### A table of density and Fermi velocity for crystals that contain molybdenum

We begin with a table of 12 crystals that contain molybdenum. It shows the density and Fermi velocity of each crystal, calculated in VASP 6.6.1 with TM.

```
crystal	structure	density (g/cm³)	mean Fermi velocity (×10⁵ m/s)
PtIrWMo	Pmmm	18.6	4.9
MoC	WC type	8.7	5.6
NbPtMo2	P4/mmm	12.6	5.1
WMoN2	P-6m2	12.5	6.2
TaMoN2	P-6m2	12.1	4.7
VMoN2	P-6m2	7.8	4.2
VMoB2	Amm2	7.3	4.5
RhIrWMo	Pmmm	16.3	7.0
NbMoN2	P-6m2	8.6	4.8
Pd2Mo	I4/mmm	11.4	2.0
AlMo3	Fm-3m	8.6	4.4
IrRuWMo	Pmmm	16.2	6.0
```

Among these crystals, the density is highest for PtIrWMo and lowest for VMoB2, with values of 18.6 g/cm³ and 7.3 g/cm³ respectively. In most cases, a crystal whose Fermi velocity is higher also has a density that is higher.

Not every crystal fits this picture. For WMoN2 the Fermi velocity is 6.2 ×10⁵ m/s, which is higher than the 4.9 ×10⁵ m/s of PtIrWMo, but for PtIrWMo the density is 18.6 g/cm³, and that of WMoN2, 12.5 g/cm³, is lower. In the series VMoN2 7.8 g/cm³, NbMoN2 8.6 g/cm³, TaMoN2 12.1 g/cm³, a single element is replaced by the next one down its group, and each replacement raises the density. It is useful to divide the table into two groups. For the 3 crystals that contain iridium, the mean density is 17.0 g/cm³. For the other crystals it is 10.0 g/cm³.